Here are calculated values for 8 films that contain silicon, covering ionisation energy, band gap and electron affinity, obtained with PBE using VASP 6.6.1. Before these calculations, all structures had been relaxed with r2SCAN.

\begin{tabular}{lrrrrr}
\hline
crystal & crystal structure & film & ionisation energy (eV) & band gap (eV) & electron affinity (eV) \\
\hline
SiGe(10-10) & P6\_3mc & 13.6 Å, H-capped & 4.311 & 0.6 & 3.7 \\
Si5Sn(010) & Imm2 & 5.9 Å, H-capped & 4.346 & 1.1 & 3.2 \\
SiGe2(100) & C2/m & 5.9 Å, H-capped & 4.535 & 1.5 & 3.0 \\
SiGe5(100) & I-4m2 & 6.0 Å, H-capped & 4.561 & 1.4 & 3.2 \\
SiSn(10-10) & wurtzite & 3.7 Å, H-capped & 4.880 & 1.5 & 3.4 \\
LaTaSiGeO8(100) & I-4m2 & 10.4 Å & 6.814 & 2.6 & 4.2 \\
ZrSiO4(110) & I4\_1/amd & 7.0 Å & 7.731 & 4.1 & 3.6 \\
SiO2(110) & C222\_1 & 4.3 Å & 8.352 & 5.6 & 2.7 \\
\hline
\end{tabular}

Of all the entries, SiO2(110) shows the largest band gap (5.6 eV) and SiGe(10-10) the smallest (0.6 eV). As a rough rule in this table, the ionisation energy is higher for crystals whose band gap is larger, although not every pair follows it. One pair that goes against the trend is SiGe2(100) and SiGe5(100). The band gap is 1.5 eV for SiGe2(100) and 1.4 eV for SiGe5(100), while the ionisation energy is 4.535 eV and 4.561 eV, so the ionisation energy of SiGe2(100) is lower despite its larger band gap. Averaged over the 3 entries that contain oxygen, the band gap is 4.1 eV, while the remaining crystals average 1.2 eV.